Listed below are 8 crystals with the wurtzite structure together with their band gaps, as calculated with SCAN using VASP. Structural relaxation preceded these calculations and was performed with PBEsol. The column with the mean atomic mass is derived from the formula and not from any calculation.

```
crystal  band gap (eV)  mean atomic mass (u)
SiC               2.65                    20
BP                1.25                    21
GaN               2.24                    42
AlAs              2.07                    51
WN                0.00                    99
WP                0.00                   107
PtSi              0.00                   112
WAs               0.00                   129
```

A crystal with a higher mean atomic mass usually has a smaller band gap, with some exceptions. GaN and BP run against this tendency. GaN has the higher mean atomic mass of the two (42 u and 21 u), while its band gap is larger (2.24 eV and 1.25 eV). The mean band gap is 0.00 eV among the 3 crystals that contain tungsten and 1.64 eV among the others.